Here we collect calculated maximum zone-centre phonon frequency without LO shift, transverse speed of sound and Young's modulus for 12 crystals that contain cadmium. The calculations used PET-OMAD-S and were run in UPET. The mean atomic mass is included for reference. It is fixed by the formula, not computed.

```
crystal,"max. phonon at Γ, no LO shift (cm⁻¹)",transverse speed of sound (km/s),mean atomic mass (u),Young's modulus (GPa)
NaCdSb (P4/nmm),152.16,1.52,86,32.17
CdSiAsP (I2_12_12_1),454.72,2.70,62,87.15
CdTe (rock salt),83.60,1.67,120,54.35
CdSe (wurtzite),183.91,1.59,96,39.02
Zn2CdO3 (I-4m2),504.02,2.16,49,80.03
ZnCd6S7 (Cm),305.85,1.97,69,50.64
Be5CdSe6 (P3m1),560.55,2.87,53,97.80
MgZnCdSe3 (P3m1),294.08,1.90,73,46.66
CdPbSe2 (Cm),157.14,1.71,119,60.87
CdHgTeSe (Pmm2),169.36,1.36,130,34.98
ScCd (CsCl type),174.89,2.20,79,78.27
Mg2Cd2P2BrCl (C2),377.32,1.71,56,26.80
```

The maximum zone-centre phonon frequency without LO shift and the mean atomic mass tend to move in opposite directions here: a higher maximum zone-centre phonon frequency without LO shift usually comes with a lower mean atomic mass. The trend does not hold for CdHgTeSe and NaCdSb. The maximum zone-centre phonon frequency without LO shift is 169.36 cm⁻¹ for CdHgTeSe and 152.16 cm⁻¹ for NaCdSb, while the mean atomic mass is 130 u and 86 u respectively, so the mean atomic mass of CdHgTeSe is higher. Of all the crystals listed, Be5CdSe6 has the highest maximum zone-centre phonon frequency without LO shift, at 560.55 cm⁻¹. The lowest value belongs to CdTe, at 83.60 cm⁻¹.